## Crystals that contain oxygen: calculated maximum atomic spin moments

Listed are 14 crystals that contain oxygen with their maximum atomic spin moments, as calculated by PBEsol in Quantum ESPRESSO 7.5. The mean atomic mass follows directly from the formula of each crystal and is not a calculated result.

| crystal | structure | max. spin moment of an atom (μB) | mean atomic mass (u) |
|---|---|---|---|
| Hf2TiWO8 | Cmm2 | 0.60 | 59.72 |
| Ba6VSiO10 | I-42m | 0.63 | 59.06 |
| SrZrRuPbO6 | I-4 | 1.05 | 58.31 |
| Sr2IrSnO6 | P4/mmm | 0.38 | 58.22 |
| CoCu3Pd4O8 | R-3m | 0.18 | 50.20 |
| SrRuO3 | Imma | 0.96 | 47.34 |
| MoO2 | I4_1/amd | 1.01 | 42.65 |
| Sr2MnO4 | I4/mmm | 2.26 | 42.02 |
| AlRu2O4 | spinel | 0.39 | 41.87 |
| MnGa2SiO6 | P-6m2 | 3.27 | 31.85 |
| CaFe2O4 | I4_1/amd | 3.48 | 30.82 |
| LiFeAs2O7 | C2 | 3.75 | 29.51 |
| Mg3MnO4 | Pm-3m | 3.92 | 23.98 |
| LiFePO4 | I-4 | 3.16 | 22.54 |

A larger maximum atomic spin moment mostly goes with a lower mean atomic mass. One departure from this is found for SrZrRuPbO6 compared with AlRu2O4. The maximum atomic spin moment is larger for SrZrRuPbO6 (1.05 μB against 0.39 μB), but the mean atomic mass is higher (58.31 u against 41.87 u). A further exception is found for Hf2TiWO8 and CoCu3Pd4O8: Hf2TiWO8 has the larger maximum atomic spin moment (0.60 μB against 0.18 μB), yet its mean atomic mass is higher (59.72 u against 50.20 u). If the table is divided, the 3 crystals that contain iron give a mean maximum atomic spin moment of 3.46 μB, and the others give 1.33 μB.